For this part of the report, 10 films that contain indium were calculated with PBEsol in VASP, and their ionisation energy, band gap and mean nearest-neighbour distance are given in the table.

```
crystal           crystal structure                     film  ionisation energy (eV)  band gap (eV)  mean nearest-neighbour distance (Å)
AlIn4P5(11-20)                  R3m                    4.1 Å                   5.522           1.81                                 2.43
Al2InAs3(11-20)                P3m1                    4.1 Å                   5.488           1.75                                 2.44
InAs(001)                      Pa-3                    3.7 Å                   5.376           1.69                                 2.59
GaInSbN(11-20)                 P3m1                    3.9 Å                   4.961           1.37                                 2.08
InAlN2(010)                       –  12 Å, In at the surface                   5.219           0.99                                 1.94
In4AsPN2(100)                     –   8 Å, As at the surface                   5.210           0.89                                 2.22
AlInAsP(010)                     Pm                   14.3 Å                   5.242           0.84                                 2.43
AlIn2AsP2(010)                   Cm                    6.2 Å                   5.264           0.48                                 2.43
InCu3O2(0001)                  R-3m                   13.0 Å                   4.331           0.28                                 1.93
Ga2InSbP2(11-20)               P3m1                    6.1 Å                   5.014           0.20                                 2.45
```

At the top end, the band gap of AlIn4P5(11-20) was 1.81 eV. At the bottom end was Ga2InSbP2(11-20), with a band gap of 0.20 eV. I found that a higher ionisation energy usually went together with a larger band gap. AlIn2AsP2(010) and GaInSbN(11-20) went against this. With 5.264 eV, AlIn2AsP2(010) had a higher ionisation energy than GaInSbN(11-20), which had 4.961 eV. Even so, the band gap of AlIn2AsP2(010), 0.48 eV, was smaller than that of GaInSbN(11-20), 1.37 eV.